For 13 crystals that contain sulfur, the band gap and volume per atom shown below come from calculations with vdW-DF3-opt1, run in Quantum ESPRESSO. The mean atomic mass is not a result of the calculations. It follows directly from the chemical formula.

```
crystal           band gap (eV)  volume per atom (Å³)  mean atomic mass (u)
ZrS3 (P2_1/m)              1.00                 20.44                  46.9
ZnCu3S4 (P-43m)            0.00                 17.53                  48.0
Sb2S3 (P-3m1)              0.35                 24.47                  67.9
Cu3SbS4 (I-42m)            0.00                 19.19                  55.1
ZnCd3S4 (P-43m)            1.10                 23.50                  66.4
TiS (NiAs type)            0.00                 14.48                  40.0
PbS (CsCl type)            0.00                 23.46                 119.6
KNbS3 (Amm2)               0.00                 23.12                  45.6
LaS (rock salt)            0.00                 24.73                  85.5
ZrTiS6 (Pm)                0.55                 19.29                  41.4
ZrSeS (P2/m)               0.24                 23.46                  67.4
LiAgB2S4 (I-4)             1.98                 15.31                  33.1
SnS2 (CdI2 type)           1.04                 22.71                  60.9
```

In this table, mean atomic mass and band gap show no clear relation to each other. With a mean atomic mass of 66.4 u against 67.4 u, ZnCd3S4 and ZrSeS are close in that respect. Their band gaps are not, at 1.10 eV and 0.24 eV.